## Crystals of space group Fm-3m, calculated volume per atom and Fermi velocity

Each row gives volume per atom and Fermi velocity for one of 12 crystals of space group Fm-3m. The numbers were calculated with WC, using GPAW.

```
crystal  volume per atom (Å³)  mean Fermi velocity (×10⁵ m/s)
AlFe3                    11.5                             2.3
Pd3Sn                    15.9                             8.2
Ni3Sn                    12.5                             4.7
LaMg3                    25.7                             5.4
Na3In                    28.8                             6.3
LaAu3                    21.7                             7.2
Na3Au                    23.9                             8.0
Na3Hg                    27.7                             8.0
Si3Sn                    17.7                            12.7
Ag3Sn                    18.5                            11.7
Li3La                    25.7                             2.0
Na3Cd                    28.8                             8.2
```

Sorting by volume per atom does not bring any clear order into the Fermi velocity. The mean Fermi velocity is 9.3 ×10⁵ m/s for the 4 crystals that contain tin. It is 5.9 ×10⁵ m/s for all other entries.